Distance to the site's neighbours and change in volume per atom of point defects in crystals that contain phosphorus

For each of 10 point defects in crystals that contain phosphorus, the following table gives the distance to the site's neighbours and change in volume per atom as calculated with GFN1-xTB in tblite 0.8.0.

| crystal | crystal structure | defect | mean distance to neighbours (Å) | change in volume (%) |
|---|---|---|---|---|
| Ga3In2P5 | Imm2 | As-doped, cell of 30 atoms | 2.4792 | 0.126 |
| In2AsP | P-4m2 | S-doped, cell of 32 atoms | 2.6058 | 0.317 |
| Al5As3P2 | R3m | Zn-doped, cell of 30 atoms | 2.5383 | 0.870 |
| In4AsP3 | P-43m | Se-doped, cell of 32 atoms | 2.6854 | 1.010 |
| Ga8As7P | Pm | 6.25% Sn | 2.6665 | 1.032 |
| Ga3InP4 | R3m | Sb-doped, cell of 32 atoms | 2.6081 | 1.306 |
| GaInP2 | P-4m2 | Pb-doped, cell of 32 atoms | 2.6373 | 1.633 |
| In4As3P | Amm2 | 12.5% Pb | 2.7099 | 2.756 |
| AlP | I-4m2 | 25% Pb, −0.8% biaxial strain in the (001) plane | 2.7268 | 7.254 |
| Al4As3P | Pmm2 | 25% Pb | 2.8380 | 11.556 |

Crystals with a larger distance to the site's neighbours tend to have a larger change in volume per atom as well. An exception is Se-doped In4AsP3: its distance to the site's neighbours (2.6854 Å) is larger than that of Sb-doped Ga3InP4 (2.6081 Å), yet its change in volume per atom, 1.010 %, is smaller than that of Sb-doped Ga3InP4 (1.306 %). With 2.8380 Å, Al4As3P with 25% Pb shows the largest distance to the site's neighbours in the table, while the smallest distance to the site's neighbours, 2.4792 Å, belongs to As-doped Ga3In2P5.